Crystals of space group P3m1: bulk modulus, volume per atom and elastic constant C13

The bulk modulus, volume per atom and elastic constant C13 below are computed values. We got them with SevenNet-0+D3(BJ) in SevenNet, for 10 crystals of space group P3m1. Everything is calculated except the mean atomic mass. That one you read off the formula.

<table>
<tr><th>crystal</th><th>bulk modulus (GPa)</th><th>volume per atom (Å³)</th><th>mean atomic mass (u)</th><th>C13 (GPa)</th></tr>
<tr><td>YScAlN3</td><td>219</td><td>11.34</td><td>33.8</td><td>155.4</td></tr>
<tr><td>YScGaN3</td><td>207</td><td>11.75</td><td>40.9</td><td>147.5</td></tr>
<tr><td>YScInN3</td><td>159</td><td>12.68</td><td>48.5</td><td>97.9</td></tr>
<tr><td>AlGa3In2P6</td><td>75</td><td>21.85</td><td>54.3</td><td>51.9</td></tr>
<tr><td>Bi5SbSe6</td><td>42</td><td>29.00</td><td>136.7</td><td>35.1</td></tr>
<tr><td>ZnBeCdTe3</td><td>47</td><td>27.89</td><td>94.9</td><td>34.5</td></tr>
<tr><td>HfSeS</td><td>45</td><td>22.48</td><td>96.5</td><td>17.5</td></tr>
<tr><td>In2TeSe</td><td>29</td><td>32.37</td><td>109.1</td><td>15.4</td></tr>
<tr><td>GaIn3Se3S</td><td>34</td><td>27.49</td><td>85.4</td><td>15.1</td></tr>
<tr><td>Al4TeSeS2</td><td>26</td><td>23.98</td><td>47.3</td><td>12.5</td></tr>
</table>

Put the bulk modulus next to the elastic constant C13. Mostly, when one goes up, so does the other. But look at ZnBeCdTe3 and Bi5SbSe6. ZnBeCdTe3 has the higher bulk modulus, 47 GPa against 42 GPa. Yet its elastic constant C13 is lower: 34.5 GPa against 35.1 GPa. Take YScAlN3 155.4 GPa, YScGaN3 147.5 GPa, YScInN3 97.9 GPa. One element swaps for the next one down the group. The elastic constant C13 falls each time. Which crystal has the highest elastic constant C13? That's YScAlN3, at 155.4 GPa. The lowest belongs to Al4TeSeS2, at 12.5 GPa. Split the table. The 3 crystals that contain yttrium have a mean elastic constant C13 of 133.6 GPa. The others have 26.0 GPa.